Computed bulk moduli of crystals of the CsCl type

I calculated the bulk moduli of 9 crystals of the CsCl type with LDA in the unnamed code, and the results are in the table below. The mean atomic mass column does not come from the calculations but from the chemical formula.

```json
[
  {"crystal": "MnPd", "bulk modulus (GPa)": 170, "mean atomic mass (u)": 80.7},
  {"crystal": "PdIn", "bulk modulus (GPa)": 150, "mean atomic mass (u)": 110.6},
  {"crystal": "HoIr", "bulk modulus (GPa)": 153, "mean atomic mass (u)": 178.6},
  {"crystal": "CoAl", "bulk modulus (GPa)": 208, "mean atomic mass (u)": 43.0},
  {"crystal": "AuCd", "bulk modulus (GPa)": 133, "mean atomic mass (u)": 154.7},
  {"crystal": "CuZn", "bulk modulus (GPa)": 154, "mean atomic mass (u)": 64.5},
  {"crystal": "FeTi", "bulk modulus (GPa)": 226, "mean atomic mass (u)": 51.9},
  {"crystal": "NiAl", "bulk modulus (GPa)": 186, "mean atomic mass (u)": 42.8},
  {"crystal": "HoRh", "bulk modulus (GPa)": 127, "mean atomic mass (u)": 133.9}
]
```

Looking down the columns, the crystals with the higher bulk modulus usually have the lower mean atomic mass. This does not hold for HoIr and HoRh. Although HoIr has a higher bulk modulus, 153 GPa against 127 GPa, its mean atomic mass of 178.6 u is higher than the 133.9 u of HoRh.